This page collects calculated maximum zone-centre phonon frequency without LO shift and electronic permittivity for 10 crystals of space group Cmcm. The calculations used PBEsol as implemented in the unnamed code.

\begin{tabular}{lrr}
\hline
crystal & max. phonon at Γ, no LO shift (cm⁻¹) & electronic relative permittivity \\
\hline
LiBF4 & 1090.96 & 1.8 \\
SrO2 & 898.48 & 2.9 \\
TlPbI3 & 106.34 & 7.1 \\
MgGeO3 & 725.36 & 4.0 \\
NaBF4 & 1084.99 & 1.8 \\
ThRbCuS3 & 339.35 & 5.6 \\
BaZnSO & 599.58 & 5.4 \\
ThNaCuS3 & 318.04 & 6.4 \\
AgBF4 & 1049.18 & 2.2 \\
RbPbI3 & 108.45 & 5.2 \\
\hline
\end{tabular}

Crystals with a higher maximum zone-centre phonon frequency without LO shift mostly have a lower electronic permittivity. Compare ThRbCuS3 and RbPbI3: the maximum zone-centre phonon frequency without LO shift of ThRbCuS3 is higher (339.35 cm⁻¹ against 108.45 cm⁻¹), while its electronic permittivity of 5.6 is higher than the 5.2 of RbPbI3. Averaged over the 3 crystals that contain boron, the electronic permittivity is 1.9. For the rest it is 5.2.